Memo on change in volume per atom and distance to the site's neighbours of point defects in crystals that contain sulfur

The change in volume per atom and distance to the site's neighbours of 10 point defects in crystals that contain sulfur are tabulated below. I obtained them from calculations with r2SCAN+D3(BJ)-ATM, carried out in the unnamed code.

| crystal | crystal structure | defect | change in volume (%) | mean distance to neighbours (Å) |
|---|---|---|---|---|
| CuSbS2 | Pnma | 12.5% I | 6.0 | 2.627 |
| TaWMoS6 | P3m1 | Te-doped, cell of 36 atoms | 2.3 | 2.709 |
| GaS | P6_3/mmc | Sn-doped, cell of 32 atoms | 1.0 | 2.530 |
| Mg3Cd3Se5S | P3m1 | Cl-doped, cell of 48 atoms | 0.7 | 2.744 |
| WMo3SeS7 | P3m1 | Cl-doped, cell of 48 atoms | -0.1 | 2.522 |
| ZrHf2S6 | P-3m1 | As-doped, cell of 36 atoms | -0.3 | 2.698 |
| NbMo3S8 | P-6m2 | 4.17% P | -0.5 | 2.414 |
| Cd6Se5S | R3 | 16.7% Ag | -1.6 | 2.589 |
| ZnS | wurtzite | Be-doped, cell of 36 atoms | -1.6 | 2.149 |
| ZrSeS | C2/m | 25% N | -4.0 | 2.059 |

Crystals with a larger distance to the site's neighbours tend to have a larger change in volume per atom as well, though not in every case. Not every crystal fits. Compared with CuSbS2 with 12.5% I, Cl-doped Mg3Cd3Se5S has a larger distance to the site's neighbours (2.744 Å versus 2.627 Å) but a smaller change in volume per atom (0.7 % versus 6.0 %). I find the largest distance to the site's neighbours for Cl-doped Mg3Cd3Se5S, 2.744 Å, and the smallest distance to the site's neighbours for ZrSeS with 25% N, 2.059 Å.